**Table: distance to the site's neighbours and substitution energy of hafnium-doped crystals**

Below are distance to the site's neighbours and substitution energy of 12 hafnium-doped crystals. All values come from MACE-MPA-0 calculations run in MACE 0.3.16.

```
crystal    crystal structure                             defect  mean distance to neighbours (Å)  substitution energy (eV)
Ta5W4Mo               P4/mmm         Hf-doped, cell of 40 atoms                           2.8408                     0.564
Sc5Ge3              P6_3/mcm         Hf-doped, cell of 32 atoms                           2.8661                     0.324
CdAs2                 I4_122         Hf-doped, cell of 24 atoms                           2.6674                     0.304
ZrSe2                      –  Hf-doped, sheet, cell of 36 atoms                           2.7055                     0.145
ScTaO4                  P2/c         Hf-doped, cell of 24 atoms                           2.1018                     0.013
TaNbC                   P3m1         Hf-doped, cell of 27 atoms                           2.2388                    -0.195
Ta3SiGe5                  C2         Hf-doped, cell of 27 atoms                           2.8095                    -0.435
ZrO2                I4_1/amd         Hf-doped, cell of 54 atoms                           2.1024                    -0.667
MnB2                  P6/mmm         Hf-doped, cell of 24 atoms                           2.3550                    -0.904
TaNbMo2P4               Amm2         Hf-doped, cell of 24 atoms                           2.5431                    -1.011
TiO2                I4_1/amd         Hf-doped, cell of 30 atoms                           2.0631                    -1.445
In2Si2O7                C2/m         Hf-doped, cell of 33 atoms                           2.1024                    -5.499
```

Of all entries, Hf-doped Sc5Ge3 has the largest distance to the site's neighbours at 2.8661 Å, while Hf-doped TiO2 has the smallest at 2.0631 Å. Where the substitution energy is higher, the distance to the site's neighbours is larger in most cases. The comparison between Hf-doped ScTaO4 and Hf-doped TaNbMo2P4 breaks the pattern. The substitution energy is 0.013 eV for Hf-doped ScTaO4 and -1.011 eV for Hf-doped TaNbMo2P4, but the distance to the site's neighbours of Hf-doped ScTaO4, 2.1018 Å, is smaller than the 2.5431 Å found for Hf-doped TaNbMo2P4. Crystals that contain oxygen, 4 in all, show a mean distance to the site's neighbours of 2.0924 Å. For the others the mean is 2.6283 Å. Neutral defects only, with the pure elements as the source and sink of atoms.